The following table gives the band gaps for 6 crystals of space group P2_1/m that contain selenium. These values come from LDA (VWN) calculations carried out in FLEUR. Prior to these calculations, the structures were relaxed with PBE+D3(BJ). Mean atomic masses are obtained from the formula and are not results of the calculations. Calculations with LDA (VWN) usually underestimate band gaps relative to measurement.

| crystal | band gap (eV) | mean atomic mass (u) |
|---|---|---|
| BiSbSe3 | 0.00 | 113.53 |
| PtSeS | 0.00 | 102.04 |
| HfSeS | 0.39 | 96.51 |
| MoSnSe4 | 0.00 | 88.42 |
| Sn2SeS3 | 0.67 | 68.76 |
| Mo2SeS3 | 0.62 | 61.18 |

A higher mean atomic mass is, in most cases, accompanied by a smaller band gap. Compared with MoSnSe4, HfSeS has a higher mean atomic mass (96.51 u against 88.42 u) but a larger band gap (0.39 eV against 0.00 eV), contrary to the trend.